## Elastic constant C12, volume per atom and formation energy for a set of crystals of four elements

The elastic constant C12, volume per atom and formation energy in the following table were computed in UPET 0.3.1 with PET-OMAD-S, for 8 crystals of four elements.

```
crystal	structure	C12 (GPa)	volume per atom (Å³)	formation energy (eV/atom)
Y6GaPbC2	P4/mmm	26.2	22.55	-0.60
AlIn2SbAs2	P3m1	34.8	28.32	-0.18
Be3CdSe2S2	P3m1	45.3	17.96	-0.78
ZnAlPS	R3m	51.3	19.83	-0.71
NaGaTeSe	P4/mmm	68.3	23.56	-0.33
Na4HgRh2Si	R3m	84.2	17.78	0.09
Cd4HgRh2Si	R3m	89.4	19.17	-0.05
CdRuAsP	R3m	128.2	21.03	0.06
```

- CdRuAsP has the highest elastic constant C12 in the table, 128.2 GPa, and Y6GaPbC2 the lowest, 26.2 GPa.
- Crystals with a higher elastic constant C12 mostly have a higher formation energy as well.
- Compare Be3CdSe2S2 and Y6GaPbC2: the elastic constant C12 is higher for Be3CdSe2S2 (45.3 GPa, against 26.2 GPa), but the formation energy is lower (−0.78 eV/atom, against −0.60 eV/atom).
- The 3 crystals that contain cadmium have a mean elastic constant C12 of 87.6 GPa, the others one of 53.0 GPa.